# Crystals with the half-Heusler structure that contain antimony: heat capacity at 300 K, linear thermal expansion coefficient at 300 K and density of states near the Fermi level

PBEsol calculations in VASP 6.6.1 supplied the heat capacity at 300 K, linear thermal expansion coefficient at 300 K and density of states near the Fermi level of the 9 crystals with the half-Heusler structure that contain antimony in the following table.

```
crystal	isobaric heat capacity at 300 K (J/(K·mol of atoms))	linear thermal expansion at 300 K (×10⁻⁶/K)	DOS within 0.2 eV of the Fermi level (states/eV per atom)
MgAuSb	24.6	14.1	0.182
MgPtSb	24.4	11.4	0.409
MgPdSb	24.4	12.7	0.408
CdAgSb	25.5	17.0	0.314
LiMgSb	23.3	15.7	0.209
InNiSb	25.0	14.5	0.368
MgAgSb	24.8	16.2	0.163
MgNiSb	24.1	13.2	0.470
MgCuSb	24.3	15.7	0.146
```

Sorting the table by linear thermal expansion coefficient at 300 K shows the density of states near the Fermi level decreasing for the most part. An exception is CdAgSb: its linear thermal expansion coefficient at 300 K is larger than that of MgCuSb (17.0 ×10⁻⁶/K against 15.7 ×10⁻⁶/K), yet its density of states near the Fermi level is higher (0.314 states/eV per atom against 0.146 states/eV per atom).

Replacing one element by the next member down its group raises the density of states near the Fermi level each time (MgCuSb 0.146 states/eV per atom, MgAgSb 0.163 states/eV per atom, MgAuSb 0.182 states/eV per atom). MgNiSb shows the highest density of states near the Fermi level in the table (0.470 states/eV per atom), MgCuSb the lowest (0.146 states/eV per atom).